Lattice parameter a and density across crystals with the rock-salt structure

For this table we took 8 crystals with the rock-salt structure and ran SCAN calculations in VASP to get their lattice parameter a and density. Mean atomic mass was taken straight from the formula rather than from the calculations.

\begin{tabular}{lrrr}
\hline
crystal & a (Å) & mean atomic mass (u) & density (g/cm³) \\
\hline
BaTe & 7.08 & 132.47 & 4.96 \\
AlCl & 6.03 & 31.22 & 1.89 \\
ScSi & 5.46 & 36.52 & 2.98 \\
InPd & 5.41 & 110.62 & 9.26 \\
ZrS & 5.22 & 61.64 & 5.77 \\
PtB & 4.48 & 102.95 & 15.24 \\
FeO & 4.25 & 35.92 & 6.20 \\
CoO & 4.20 & 37.47 & 6.71 \\
\hline
\end{tabular}

BaTe stood out with the largest lattice parameter a of the set, 7.08 Å, and CoO with the smallest lattice parameter a, 4.20 Å. As a tendency rather than a strict rule, the crystals with the larger lattice parameters a had the lower densities. An exception we marked was InPd. Its lattice parameter a of 5.41 Å was larger than the 4.25 Å of FeO, but its density of 9.26 g/cm³ came out higher than the 6.20 g/cm³ of FeO.